The following table collects calculated formation energy and density of states at the Fermi level for 7 crystals that contain selenium. We obtain them with PBE+D3(BJ) in VASP 6.6.1. The formula alone fixes the mean atomic mass, so this column does not depend on the calculations.

```
crystal	structure	mean atomic mass (u)	formation energy (eV/atom)	DOS at the Fermi level (states/eV per atom)
Ga4Te3Se3	Cm	90	-0.25	0.3
WSnSe2S2	P-6m2	87	-0.35	0.3
ReSeS	R3m	99	-0.25	0.7
VSeS	P-3m1	54	-0.84	0.3
GeSn2Te3SeS2	P3m1	93	-0.15	0.5
PtSe2	P6_3/mmc	118	0.02	0.5
Sc4Te3Se3	Cm	80	-1.31	0.2
```

Of all entries, PtSe2 has the highest formation energy, at 0.02 eV/atom, and Sc4Te3Se3 the lowest formation energy, at -1.31 eV/atom. The formation energy and the mean atomic mass tend to rise together: a higher formation energy usually comes with a higher mean atomic mass. Compare VSeS with Sc4Te3Se3: the formation energy is -0.84 eV/atom for VSeS and -1.31 eV/atom for Sc4Te3Se3, while the mean atomic mass is 54 u and 80 u. So the crystal with the higher formation energy here has the lower mean atomic mass.